The values in this table come from MACE-MPA-0 calculations in MACE 0.3.16 and cover the Debye temperature, maximum zone-centre phonon frequency without LO shift and shear modulus of 14 crystals of space group Cmmm.

| crystal | elastic Debye temperature (K) | max. phonon at Γ, no LO shift (cm⁻¹) | shear modulus (GPa) |
|---|---|---|---|
| Fe2CoNi | 385.9 | 249 | 56 |
| ZnFe5 | 432.2 | 275 | 70 |
| Mn2AlGa2 | 333.4 | 289 | 38 |
| LuNbO4 | 470.2 | 755 | 78 |
| IrRu3O8 | 478.3 | 605 | 79 |
| YNbO4 | 517.6 | 742 | 69 |
| Co2NiPt | 436.3 | 250 | 115 |
| CeNi4Ge | 360.2 | 298 | 60 |
| TaSeO | 342.6 | 543 | 63 |
| TiAl2W | 330.7 | 292 | 46 |
| SnSiO4 | 726.8 | 816 | 130 |
| AgRu3 | 411.5 | 199 | 107 |
| ScAsO4 | 667.3 | 747 | 93 |
| ZrV3N4 | 585.9 | 542 | 90 |

Where the shear modulus is higher, the Debye temperature is mostly higher too. Counter to this tendency, the Debye temperature of AgRu3 (411.5 K) is lower than that of YNbO4 (517.6 K), even though the shear modulus of AgRu3 is higher (107 GPa vs 69 GPa). Likewise, Co2NiPt reaches a higher shear modulus than ZrV3N4, 115 GPa compared with 90 GPa, while its Debye temperature is lower, with 436.3 K for Co2NiPt and 585.9 K for ZrV3N4.